Computed lattice parameter a and maximum zone-centre phonon frequency without LO shift for crystals of space group P-4m2 that contain nitrogen

The following table contains calculated values of the lattice parameter a and maximum zone-centre phonon frequency without LO shift for 7 crystals of space group P-4m2 that contain nitrogen. The calculations were performed in SIESTA with PBE.

| crystal | a (Å) | max. phonon at Γ, no LO shift (cm⁻¹) |
|---|---|---|
| ScBN2 | 2.95 | 777.51 |
| GaSbN2 | 3.44 | 482.91 |
| YGaN2 | 3.52 | 579.75 |
| ScGaN2 | 3.36 | 619.90 |
| ScInN2 | 3.55 | 567.73 |
| Al2PN | 3.50 | 521.15 |
| GaAlN2 | 3.17 | 675.12 |

As a rule, though not without exceptions, the crystals with the higher maximum zone-centre phonon frequency without LO shift are those with the smaller lattice parameter a. This does not hold for YGaN2 and GaSbN2. The maximum zone-centre phonon frequency without LO shift is 579.75 cm⁻¹ for YGaN2 and 482.91 cm⁻¹ for GaSbN2, whereas the lattice parameter a is 3.52 Å for YGaN2 and 3.44 Å for GaSbN2, so that the lattice parameter a of YGaN2 is larger. The largest lattice parameter a in the table belongs to ScInN2 (3.55 Å). The smallest belongs to ScBN2 (2.95 Å).